For 6 crystals that contain nitrogen, the volume per atom, formation energy and density were calculated with PET-OMAD-S+D3(BJ) using UPET 0.3.1, and the results are collected below. Unlike the calculated columns, the mean atomic mass comes from the formula.

```
crystal,structure,mean atomic mass (u),volume per atom (Å³),formation energy (eV/atom),density (g/cm³)
GeSn2N4,P2_1/m,52,14.9,0.03,5.823
Al2InN3,P3m1,35,11.9,-0.95,4.919
InB4As2N3,Cm,35,13.2,-0.14,4.399
AlGa2N3,P6_3mc,35,10.9,-0.97,5.298
Ge2SiN4,I-42d,33,10.6,-0.59,5.156
AlBN2,Pmc2_1,16,7.9,-1.25,3.445
```

In most cases, the larger the volume per atom, the higher the formation energy. Exceptions exist. One is Al2InN3, whose volume per atom of 11.9 Å³ is larger than the 10.6 Å³ of Ge2SiN4, while its formation energy of -0.95 eV/atom is lower than the -0.59 eV/atom of Ge2SiN4. A mean formation energy of -1.06 eV/atom holds for the 3 crystals that contain aluminium, compared with -0.23 eV/atom for the remaining ones. The formation energy is highest for GeSn2N4, at 0.03 eV/atom, and lowest for AlBN2, at -1.25 eV/atom.